### Table of point defects in crystals that contain selenium with defect formation energy and maximum gap near the Fermi level

Each row of the table is one of 10 point defects in crystals that contain selenium. The columns give the defect formation energy and maximum gap near the Fermi level. These are results of PBEsol calculations in ABINIT 10.8.3.

| crystal | crystal structure | defect | defect formation energy (eV) | max. gap near the Fermi level (eV) |
|---|---|---|---|---|
| Cd3Hg2Te3Se2 | R3m | Se vacancy (next to 1 Cd and 3 Hg), cell of 29 atoms | 1.49 | 0.387 |
| Zn2SeS | P3m1 | S-on-Zn antisite (site 5 of 6), cell of 36 atoms | 3.76 | 0.639 |
| AgBiSe2 | R-3m | Ag-on-Bi antisite, cell of 28 atoms | 1.23 | 0.453 |
| CdHgTeSe | R3m | Te vacancy, cell of 27 atoms | 1.73 | 0.418 |
| Hg2SeS | P-4m2 | Se vacancy, cell of 31 atoms | 1.62 | 0.392 |
| Cd6SeS5 | P3m1 | S vacancy (site 1 of 5), cell of 35 atoms | 2.74 | 0.942 |
| Zn3SeS2 | I-4m2 | Se vacancy, −1.5% biaxial strain in the (001) plane, cell of 29 atoms | 3.17 | 1.861 |
| MgPb3Te2Se2 | R-3m | Pb vacancy (next to 6 Te), cell of 31 atoms | 1.77 | 0.490 |
| ZnCdSeS | P3m1 | Cd vacancy, cell of 35 atoms | 3.59 | 1.233 |
| SrSe2 | I4/mcm | Sr vacancy, cell of 23 atoms | 0.96 | 0.557 |

Crystals with a larger maximum gap near the Fermi level mostly have a higher defect formation energy as well. The tendency does not hold for the Sr vacancy in SrSe2 and the Te vacancy in CdHgTeSe. The maximum gap near the Fermi level of the Sr vacancy in SrSe2 is 0.557 eV, that of the Te vacancy in CdHgTeSe is 0.418 eV. The defect formation energy of the Sr vacancy in SrSe2 is 0.96 eV, that of the Te vacancy in CdHgTeSe is 1.73 eV, so it is lower for the Sr vacancy in SrSe2.

All defects here carry no charge. The atoms that are added or removed are exchanged with the pure elements.